This table gives calculated values of the shear modulus, bulk modulus and transverse speed of sound for 16 crystals of two elements. All values come from WC calculations run in SIESTA.

```
crystal	structure	shear modulus (GPa)	bulk modulus (GPa)	transverse speed of sound (km/s)
Ga2Au	antifluorite	15.4	81.1	1.263
CsBr	CsCl type	10.6	17.2	1.506
CuSn4	Ccce	18.7	61.3	1.580
CuAg3	Cu3Au type	40.3	130.1	1.978
InPt3	Cu3Au type	70.8	218.0	1.981
Li2Ag	P6/mmm	17.9	39.9	2.043
LiPd	CsCl type	32.8	82.9	2.111
Al2Au	antifluorite	40.1	109.3	2.303
ScRu	CsCl type	59.8	160.2	2.809
NiO	rock salt	57.4	190.4	2.867
SiSn	zinc blende	37.2	59.0	2.888
WMo	CsCl type	144.5	308.4	3.120
ZrAs	P6_3/mmc	71.7	131.1	3.231
NbN	rock salt	131.9	326.4	3.974
NbC	rock salt	212.6	320.6	5.218
MoSi2	I4/mmm	186.2	210.6	5.453
```

The highest transverse speed of sound in the table belongs to MoSi2 and the lowest transverse speed of sound to Ga2Au. Crystals with a higher shear modulus tend to have a higher transverse speed of sound as well. InPt3 and SiSn go against this tendency. The shear modulus is 70.8 GPa for InPt3 and 37.2 GPa for SiSn, so it is higher for InPt3, but the transverse speed of sound of InPt3 is lower: 1.981 km/s compared with 2.888 km/s.